Worked example: mean nearest-neighbour distance and density of crystals that contain niobium

The following table contains calculated values of mean nearest-neighbour distance and density for 7 crystals that contain niobium. The calculations were carried out in SIESTA with revPBE. The mean atomic mass is not calculated in the same way as the other columns. It is obtained from the formula alone.

| crystal | mean nearest-neighbour distance (Å) | mean atomic mass (u) | density (g/cm³) |
|---|---|---|---|
| Ta2NbVC2 (P3m1) | 2.1571 | 88 | 10.896 |
| TaNbIn2Fe4 (R-3m) | 2.6743 | 91 | 10.223 |
| TiNb3O8 (Immm) | 2.0287 | 38 | 5.315 |
| NbWMo3 (Fmm2) | 2.7479 | 113 | 11.386 |
| ScTaNb2Mn2 (Imm2) | 2.6751 | 87 | 8.642 |
| TaNbC (P3m1) | 2.2019 | 95 | 11.151 |
| NbAlO4 (P-4m2) | 1.9225 | 31 | 4.968 |

Of all crystals in the table, NbWMo3 has the highest density, 11.386 g/cm³, while NbAlO4 has the lowest density, 4.968 g/cm³. As a rule, crystals with a higher mean atomic mass are seen to have a higher density as well, although there are exceptions.

Not all crystals follow the trend, as TaNbIn2Fe4 and Ta2NbVC2 show. The mean atomic mass is higher for TaNbIn2Fe4 (91 u versus 88 u), but the density of TaNbIn2Fe4, 10.223 g/cm³, is lower than that of Ta2NbVC2, 10.896 g/cm³. In TaNbIn2Fe4 the atoms are heavier than in Ta2NbVC2, yet the density is lower. This is because the volume per atom of TaNbIn2Fe4, 14.8 Å³, is greater than that of Ta2NbVC2, 13.5 Å³. A mean density of 10.228 g/cm³ is found for the 4 crystals that contain tantalum, and one of 7.223 g/cm³ for all the others.